Change in volume per atom and distance to the site's neighbours of point defects in crystals that contain nitrogen

We ran PBEsol calculations in VASP for 9 point defects in crystals that contain nitrogen, and the table gives their change in volume per atom and distance to the site's neighbours.

| crystal | crystal structure | defect | change in volume (%) | mean distance to neighbours (Å) |
|---|---|---|---|---|
| CsCSN | Pnma | 12.5% B | -0.1 | 1.3164 |
| Al2PN | R3m | 25% Si | -3.1 | 1.7682 |
| YAl7N8 | Cmmm | 6.25% C | 1.0 | 2.1361 |
| TaMoN2 | P-3m1 | W-doped, cell of 36 atoms | 0.1 | 2.1694 |
| TaNbN2 | P3m1 | 11.1% Mo | -0.3 | 2.1803 |
| Ti4CN3 | Pm-3m | O-doped, cell of 32 atoms | -0.1 | 2.1906 |
| W3Mo5N8 | P3m1 | 4.17% O | 0.2 | 2.2192 |
| Ti6C5N | P-3m1 | 16.7% Hf | 4.1 | 2.2454 |
| Y2Sc2InN5 | R-3m | 6.67% Se | 4.3 | 2.5577 |

There is a tendency for the change in volume per atom to be larger in crystals whose distance to the site's neighbours is larger. The tendency does not hold for O-doped Ti4CN3 and YAl7N8 with 6.25% C. The distance to the site's neighbours of O-doped Ti4CN3 is larger, at 2.1906 Å against 2.1361 Å, but its change in volume per atom is smaller: -0.1 % against 1.0 %. The largest change in volume per atom in the table belongs to Y2Sc2InN5 with 6.67% Se, at 4.3 %. At the other end is Al2PN with 25% Si, with -3.1 %.